Below are 7 films with (110) faces that contain palladium. For each, the density of states near the Fermi level and surface energy were calculated. The calculations used PBE in SIESTA 5.4.2.

| crystal | crystal structure | film | DOS within 0.2 eV of the Fermi level (states/eV per atom) | surface energy (J/m²) |
|---|---|---|---|---|
| FeCo2Pd(110) | P4mm | 7.5 Å | 0.934 | 2.2 |
| Fe2CoPd(110) | P4/mmm | 3.9 Å | 0.844 | 2.2 |
| MnCo2Pd(110) | P4mm | 3.9 Å | 1.173 | 2.1 |
| Zn2NiPd(110) | Pmmm | 6.5 Å | 0.378 | 1.6 |
| FePd3(110) | Pmmm | 8.9 Å | 0.772 | 1.5 |
| AlPd(110) | CsCl type | 10.8 Å | 0.342 | 1.3 |
| Pd2BC2(110) | I4/mmm | 4.1 Å | 0.496 | 1.0 |

The surface energy tends to follow the density of states near the Fermi level. It is mostly higher where the density of states near the Fermi level is higher. Check MnCo2Pd(110) and Fe2CoPd(110) for yourself. MnCo2Pd(110) has the higher density of states near the Fermi level (1.173 states/eV per atom, against 0.844 states/eV per atom for Fe2CoPd(110)), yet its surface energy (2.1 J/m²) is lower than that of Fe2CoPd(110) (2.2 J/m²). The mean surface energy is 2.2 J/m² for the 3 crystals that contain cobalt. It is 1.4 J/m² for the remaining ones.